Volume per atom and density in crystals of space group Pm-3m, computed values

Calculated values only: volume per atom and density of 7 crystals of space group Pm-3m, obtained with the unnamed plane-wave code at the PBE level. Mean atomic masses come from the formulas, not from the calculations.

```
crystal  mean atomic mass (u)  volume per atom (Å³)  density (g/cm³)
BaTl3B                 152.26                 28.93            8.740
Sb                     121.76                 29.96            6.749
Ga3Ir2                 118.72                 20.58            9.579
GaSe4                   77.12                 27.20            4.708
Ge4As                   73.09                 24.18            5.019
Si5P3                   29.17                 15.60            3.105
Be4Pd                   28.49                 10.46            4.523
```

- At 29.96 Å³, the volume per atom of Sb is the largest in the set, while Be4Pd sits at the bottom with 10.46 Å³.
- Sorting by mean atomic mass puts the crystals roughly, but not strictly, in order of rising volume per atom.
- Not every pair fits. BaTl3B has 152.26 u for the mean atomic mass and Sb has 121.76 u, but the volume per atom of BaTl3B (28.93 Å³) is smaller than that of Sb (29.96 Å³).